VASP 6.6.1 calculations with r2SCAN provided the density of states near the Fermi level and Fermi velocity of the 9 crystals of space group P4/nmm in the table. Structural relaxation preceded these calculations and was performed with PBE. The mean atomic mass is determined by the formula and requires no calculation.

```
crystal  DOS within 0.2 eV of the Fermi level (states/eV per atom)  mean Fermi velocity (×10⁵ m/s)  mean atomic mass (u)
AlCu                                                           0.3                           9.099                    45
TiCu                                                           0.6                           3.781                    56
FeNi                                                           0.8                           3.394                    57
CoCu                                                           0.6                           5.039                    61
NiMo                                                           1.2                           2.191                    77
NiRu                                                           1.3                           3.488                    80
NiPd                                                           0.8                           3.728                    83
TaCu                                                           0.9                           3.369                   122
NiPt                                                           1.0                           3.642                   127
```

The table shows a tendency for the Fermi velocity and the density of states near the Fermi level to vary in opposite directions. Although NiRu has a higher Fermi velocity than TaCu (3.488 ×10⁵ m/s and 3.369 ×10⁵ m/s), its density of states near the Fermi level of 1.3 states/eV per atom is higher than the 0.9 states/eV per atom of TaCu. Among the crystals, the 5 that contain nickel average 1.0 states/eV per atom in density of states near the Fermi level, against 0.6 states/eV per atom for the remainder. NiRu has the highest density of states near the Fermi level in the table, 1.3 states/eV per atom. The lowest value, 0.3 states/eV per atom, belongs to AlCu.